# Elemental crystals and their calculated Drude plasma energy and product of resistivity and mean free path

The following table contains Drude plasma energy and product of resistivity and mean free path for 7 elemental crystals. The values were calculated with VASP at the LAK level. All crystal structures had first been relaxed with PBE before the values were calculated.

```
crystal   Drude plasma energy (eV)  resistivity × mean free path (×10⁻¹⁶ Ω m²)
Al (fcc)                     12.33                                        5.38
Ag (fcc)                      9.26                                        8.64
Mo (bcc)                      8.47                                        6.51
Ta (bcc)                      8.45                                        4.62
V (bcc)                       7.88                                        3.71
Fe (bcc)                      7.47                                        6.48
Li (bcc)                      7.18                                        9.45
```

Within this set of crystals, the product of resistivity and mean free path shows no evident dependence on the Drude plasma energy. Among the crystals listed, Al has the highest Drude plasma energy, at 12.33 eV, and Li the lowest, at 7.18 eV.